The table below lists the change in volume per atom, density of states near the Fermi level, substitution energy and distance to the site's neighbours of 15 copper-doped crystals, calculated with PBEsol in the unnamed code.

| crystal | crystal structure | defect | change in volume (%) | DOS within 0.4 eV of the Fermi level (states/eV per atom) | substitution energy (eV) | mean distance to neighbours (Å) |
|---|---|---|---|---|---|---|
| MoN | P6_3mc | Cu-doped, cell of 32 atoms | -0.28 | 0.4 | 2.519 | 2.190 |
| AlRu | CsCl type | Cu-doped, cell of 32 atoms | -0.35 | 0.8 | 2.216 | 2.552 |
| HfCoNiSi2 | I-4m2 | Cu-doped, cell of 25 atoms | -0.19 | 0.7 | 1.873 | 2.315 |
| ZrPtSi2 | Pmn2_1 | Cu-doped, cell of 32 atoms | -0.58 | 0.3 | 1.492 | 2.562 |
| AlPt | P2_13 | Cu-doped, cell of 32 atoms | -0.36 | 0.1 | 1.334 | 2.619 |
| La2GaIn | P4/mmm | Cu-doped, cell of 32 atoms | -0.52 | 0.8 | 1.094 | 3.159 |
| Ba3Al3Ga2 | P6_3/mmc | Cu-doped, cell of 32 atoms | -0.45 | 0.5 | 0.973 | 2.486 |
| ThNi2B2C | I4/mmm | Cu-doped, cell of 30 atoms | 0.57 | 0.5 | 0.794 | 2.143 |
| TiAu | P4/nmm | Cu-doped, cell of 32 atoms | -0.89 | 0.6 | 0.713 | 2.926 |
| MnFeNi5Pt | Immm | Cu-doped, cell of 32 atoms | -1.27 | 0.8 | 0.615 | 2.484 |
| Cr3Rh | Pm-3n | Cu-doped, cell of 32 atoms | -0.77 | 1.3 | 0.538 | 2.500 |
| Ag3Au | I4/mmm | Cu-doped, cell of 32 atoms | -0.91 | 0.3 | 0.534 | 2.822 |
| Mn2Fe2Co | I4mm | Cu-doped, cell of 25 atoms | -0.50 | 1.1 | 0.346 | 2.470 |
| ZrAg5 | P4/mmm | Cu-doped, cell of 24 atoms | -1.12 | 0.5 | 0.235 | 2.883 |
| MgSc | CsCl type | Cu-doped, cell of 32 atoms | -1.88 | 1.1 | -0.079 | 2.899 |

On the whole, the substitution energy tended to be higher where the change in volume per atom was larger. Cu-doped ThNi2B2C and Cu-doped ZrPtSi2 went against the tendency. The change in volume per atom was larger for Cu-doped ThNi2B2C (0.57 %) than for Cu-doped ZrPtSi2 (-0.58 %), while the substitution energy of Cu-doped ThNi2B2C (0.794 eV) was lower than that of Cu-doped ZrPtSi2 (1.492 eV). The substitution energy was highest for Cu-doped MoN (2.519 eV) and lowest for Cu-doped MgSc (-0.079 eV).

Defect energies are for neutral defects, with atoms exchanged with the pure elements.